Here we collect 7 nitrogen interstitials. For each, the defect formation energy and density of states near the Fermi level were calculated with PBEsol, using Quantum ESPRESSO 7.5.

| crystal | crystal structure | defect | defect formation energy (eV) | DOS within 0.4 eV of the Fermi level (states/eV per atom) |
|---|---|---|---|---|
| Au | fcc | N interstitial, cell of 28 atoms | 4.3 | 0.32 |
| PtTe | R-3m | N interstitial, cell of 29 atoms | 2.9 | 0.45 |
| Cu | hcp | N interstitial, +2% biaxial strain in the (0001) plane, cell of 37 atoms | 1.3 | 0.29 |
| RuO2 | P4_2/mnm | N interstitial, +1% biaxial strain in the (001) plane, cell of 25 atoms | 3.5 | 0.59 |
| Sb | R-3m | N interstitial, −2% biaxial strain in the (0001) plane, cell of 33 atoms | 1.8 | 0.31 |
| Ti2NO | R-3m | N interstitial, cell of 29 atoms | 2.0 | 0.40 |
| IrMo | WC type | N interstitial, cell of 37 atoms | 1.3 | 0.74 |

Knowing the density of states near the Fermi level of a crystal here tells us little about its defect formation energy. Here the defects carry no charge, and any atom added or removed is exchanged with its pure element.